Calculated mean nearest-neighbour distance, density and band gap across crystals of space group I4/mmm that contain oxygen

For 7 crystals of space group I4/mmm that contain oxygen, the table reports mean nearest-neighbour distance, density and band gap. All entries come from PBE+D3(BJ) calculations run in VASP.

<table>
<tr><th>crystal</th><th>mean nearest-neighbour distance (Å)</th><th>density (g/cm³)</th><th>band gap (eV)</th></tr>
<tr><td>Mg2ZnO3</td><td>2.1054</td><td>4.7</td><td>2.39</td></tr>
<tr><td>Mg3Ga2Cl2O5</td><td>2.1403</td><td>3.8</td><td>1.69</td></tr>
<tr><td>LiCuO</td><td>1.8726</td><td>4.3</td><td>1.39</td></tr>
<tr><td>NaCuO</td><td>2.0045</td><td>3.8</td><td>1.31</td></tr>
<tr><td>KCuO</td><td>2.1232</td><td>3.4</td><td>1.29</td></tr>
<tr><td>RbCuO</td><td>2.1729</td><td>4.2</td><td>1.19</td></tr>
<tr><td>Ga2Cd3Cl2O5</td><td>2.2267</td><td>6.2</td><td>0.00</td></tr>
</table>

Among all entries, Ga2Cd3Cl2O5 shows the highest density (6.2 g/cm³) and KCuO the lowest (3.4 g/cm³). Comparing mean nearest-neighbour distance with density across the entries reveals no clear pattern. In LiCuO 4.3 g/cm³, NaCuO 3.8 g/cm³, KCuO 3.4 g/cm³, RbCuO 4.2 g/cm³, a single element moves down its group, and the density changes direction along the way. Of the entries, 4 contain copper. Their mean density is 3.9 g/cm³, against 4.9 g/cm³ for the remainder.